Calculations with PBEsol in Quantum ESPRESSO 7.5 supplied the volume per atom, formation energy, band gap and density shown for the 12 crystals that contain oxygen in this table.

```
crystal     structure  volume per atom (Å³)  formation energy (eV/atom)  band gap (eV)  density (g/cm³)
NaLiTiMoO6         R3                 10.78                       -2.40          2.399             4.15
NbVAg2O6        Fm-3m                 11.35                       -1.69          0.366             6.67
CrPtO2           C2/m                 10.73                       -1.38          0.000            10.80
NaLi7O4         P-43m                  8.87                       -1.73          4.524             2.11
NiRh2O4        spinel                 10.72                       -0.68          0.000             7.27
BaSrCu4O4       I-4m2                 15.30                       -1.38          1.555             5.89
Ba2TiReO6       Fm-3m                 12.62                       -2.69          0.000             7.95
Li3PdOs3O8       R-3m                 10.21                       -0.92          0.000             8.95
Ga2PbO4            Cc                 15.06                       -1.71          3.436             6.47
CrAs2O6         P-31m                  9.97                       -1.27          0.000             5.51
SrZrAl2O6         R32                 10.19                       -3.11          3.575             5.36
MgCd2Hg3O6         Cm                 16.04                       -0.87          0.000             8.17
```

At 10.80 g/cm³, the density of CrPtO2 is the highest listed, whereas that of NaLi7O4, at 2.11 g/cm³, is the lowest. As a rule, though with exceptions, a crystal whose band gap is larger has a lower density. Not every pair follows it, however. For NbVAg2O6 the band gap is 0.366 eV and for CrAs2O6 it is 0.000 eV, so NbVAg2O6 has the larger band gap, but its density of 6.67 g/cm³ is higher than the 5.51 g/cm³ found for CrAs2O6. A mean density of 5.07 g/cm³ is found for the 3 crystals that contain lithium, compared with 7.12 g/cm³ for all other entries.